Results for point defects in crystals that contain scandium: change in volume per atom, density of states near the Fermi level and distance to the site's neighbours

The table below lists the change in volume per atom, density of states near the Fermi level and distance to the site's neighbours of 6 point defects in crystals that contain scandium, calculated with r2SCAN+D3(BJ) in the unnamed plane-wave code.

```
crystal  crystal structure                      defect  change in volume (%)  DOS within 0.4 eV of the Fermi level (states/eV per atom)  mean distance to neighbours (Å)
Sc2C             CdI2 type                      25% Ge                  10.4                                                        0.8                            2.561
Y3ScCu4              Im-3m  Sr-doped, cell of 32 atoms                   2.5                                                        0.6                            3.181
Sc5Ge3            P6_3/mcm  Al-doped, cell of 32 atoms                   0.7                                                        0.6                            2.985
YSc4N5              I4/mmm  Cd-doped, cell of 50 atoms                  −0.6                                                        0.1                            2.375
ScAl3           Cu3Au type                    6.25% Ti                  −0.6                                                        0.3                            2.831
ScAl2          cubic Laves                      25% Hf                  −1.4                                                        0.4                            3.125
```

The density of states near the Fermi level ranges from 0.1 states/eV per atom for Cd-doped YSc4N5 to 0.8 states/eV per atom for Sc2C with 25% Ge. The density of states near the Fermi level and the change in volume per atom broadly move together: crystals with a higher density of states near the Fermi level mostly show a larger change in volume per atom. Compare ScAl2 with 25% Hf with Cd-doped YSc4N5: the former has the higher density of states near the Fermi level, at 0.4 states/eV per atom against 0.1 states/eV per atom, but its change in volume per atom of −1.4 % is smaller than the −0.6 % of Cd-doped YSc4N5.